Here we have 8 nitrogen interstitials. Their maximum shift of a host atom and defect formation energy were computed with MACE-MPA-0, using MACE 0.3.16.

| crystal | crystal structure | defect | max. shift of a host atom (Å) | defect formation energy (eV) |
|---|---|---|---|---|
| ZrN | NiAs type | N interstitial, cell of 37 atoms | 0.7 | 6.157 |
| W2B | I4/mcm | N interstitial, cell of 25 atoms | 0.3 | 1.658 |
| TaC | I4/mmm | N interstitial, −2% biaxial strain in the (001) plane, cell of 33 atoms | 0.3 | 3.303 |
| AgAu | R-3m | N interstitial, cell of 33 atoms | 0.2 | 3.443 |
| TaB2 | P6/mmm | N interstitial, +0.75% biaxial strain in the (0001) plane, cell of 25 atoms | 0.2 | 3.154 |
| Cu | fcc | N interstitial, cell of 28 atoms | 0.1 | 2.001 |
| Rh | fcc | N interstitial, cell of 28 atoms | 0.1 | 1.508 |
| InNi3 | Cu3Au type | N interstitial, cell of 33 atoms | 0.0 | −0.604 |

There is a clear tendency in the table for a larger maximum shift of a host atom to come with a higher defect formation energy. The tendency does not hold for the N interstitial in W2B compared with the N interstitial in AgAu. Although the maximum shift of a host atom of the N interstitial in W2B is larger, at 0.3 Å against 0.2 Å, its defect formation energy of 1.658 eV is lower than the 3.443 eV of the N interstitial in AgAu. The maximum shift of a host atom runs from 0.0 Å for the N interstitial in InNi3 up to 0.7 Å for the N interstitial in ZrN.